Table: band gaps for crystals of two elements

For 13 crystals of two elements, the band gaps were computed with DD-r2SCANH in the unnamed plane-wave code. The table shows them. The crystal structures had been relaxed with HSE06+D3 before these calculations. The mean atomic mass column comes from the formula, not from the calculations.

\begin{tabular}{lrr}
\hline
crystal & mean atomic mass (u) & band gap (eV) \\
\hline
ZrSe2 (CdI2 type) & 83 & 1.09 \\
PtS2 (CdI2 type) & 86 & 1.18 \\
ZrS2 (CdI2 type) & 52 & 2.00 \\
Te2C (P4\_2/mnm) & 89 & 2.25 \\
C11F7 (C2/m) & 15 & 4.24 \\
Se2C (P4\_2/mnm) & 57 & 4.48 \\
CS2 (P4\_2/mnm) & 25 & 5.70 \\
CO2 (P4\_2/mnm) & 15 & 11.94 \\
CO2 (rutile) & 15 & 11.94 \\
CO2 (Cmce) & 15 & 12.01 \\
CO2 (Pnma) & 15 & 12.05 \\
SiF4 (C2/c) & 21 & 15.45 \\
CF4 (C2/c) & 18 & 17.27 \\
\hline
\end{tabular}

The mean atomic mass and the band gap mostly run opposite: where the mean atomic mass is higher, the band gap tends to be smaller. An exception is SiF4: its mean atomic mass is higher than that of C11F7 (21 u against 15 u), yet its band gap is larger (15.45 eV against 4.24 eV). A further exception is CF4 compared with CO2 (P4_2/mnm). CF4 has the higher mean atomic mass (18 u versus 15 u), while its band gap of 17.27 eV is larger than that of CO2 (P4_2/mnm), which is 11.94 eV.